# Crystals that contain molybdenum: elastic constant C44 and product of resistivity and mean free path

For 10 crystals that contain molybdenum, elastic constant C44 and product of resistivity and mean free path were calculated with PBEsol, using the unnamed plane-wave code. The results are tabulated below.

| crystal | structure | C44 (GPa) | resistivity × mean free path (×10⁻¹⁶ Ω m²) |
|---|---|---|---|
| NbMoSi4 | P4/mmm | 201.4 | 21.93 |
| TaWMoP3 | P-6 | 202.8 | 19.00 |
| Ta3MoC2 | P3m1 | 128.6 | 16.91 |
| TiAlWMo | P4mm | 116.5 | 16.90 |
| V2Mo | cubic Laves | 78.1 | 11.74 |
| AlRu2Mo | Heusler | 118.8 | 10.61 |
| HfMo2C3 | P-3m1 | 164.5 | 9.42 |
| WMoN2 | P3m1 | 50.5 | 9.08 |
| NbWMo2 | F-43m | 98.8 | 7.40 |
| NbMo5 | P4/mmm | 98.7 | 7.02 |

A higher elastic constant C44 generally goes with a larger product of resistivity and mean free path, though not in every case. An exception: HfMo2C3 has a higher elastic constant C44 than TiAlWMo (164.5 GPa, 116.5 GPa), while its product of resistivity and mean free path of 9.42 ×10⁻¹⁶ Ω m² is smaller than the 16.90 ×10⁻¹⁶ Ω m² of TiAlWMo. The elastic constant C44 of TiAlWMo and AlRu2Mo is almost equal, 116.5 GPa and 118.8 GPa. Their product of resistivity and mean free path differs clearly: 16.90 ×10⁻¹⁶ Ω m² against 10.61 ×10⁻¹⁶ Ω m².